### Calculated substitution energy and distance to the site's neighbours for phosphorus-doped crystals

For 12 phosphorus-doped crystals, the substitution energy and distance to the site's neighbours given here come from MACE-MPA-0+D3(BJ) calculations run in MACE 0.3.16.

```
crystal     crystal structure                                                               defect  substitution energy (eV)  mean distance to neighbours (Å)
Sb2TeSe                  P3m1                                            P-doped, cell of 36 atoms                     0.692                             2.63
CdCu2GeSe4              I-42m                                            P-doped, cell of 32 atoms                     0.693                             2.29
La2O3                   P-3m1                                            P-doped, cell of 30 atoms                     6.598                             2.75
MoSe2                P6_3/mmc                                            P-doped, cell of 24 atoms                     1.164                             2.41
HfSnO4                  P-3m1                                            P-doped, cell of 24 atoms                     4.697                             2.53
AlCuO2               P6_3/mmc                                            P-doped, cell of 32 atoms                     7.207                             2.20
SnS2                   P6_3mc                                            P-doped, cell of 24 atoms                     1.897                             2.54
PtS2                CdI2 type  P-doped, −0.8% biaxial strain in the (0001) plane, cell of 27 atoms                     0.299                             2.37
WMoSe4                  P-3m1                                            P-doped, cell of 36 atoms                     1.061                             2.40
BiSbTe2Se                 R3m                                            P-doped, cell of 35 atoms                     1.283                             2.92
Mo4TeSe5S2               P3m1                                            P-doped, cell of 36 atoms                     1.599                             2.40
Mo4Se7S                  P3m1                                            P-doped, cell of 36 atoms                     1.146                             2.40
```

Sorting by substitution energy does not bring the distances to the site's neighbours into any clear order. P-doped BiSbTe2Se has the largest distance to the site's neighbours in the table (2.92 Å), and P-doped AlCuO2 has the smallest distance to the site's neighbours (2.20 Å). The mean distance to the site's neighbours is 2.65 Å for the 3 crystals that contain tellurium and 2.43 Å for all others. The defects are neutral, and their energies are for atoms exchanged with the pure elements.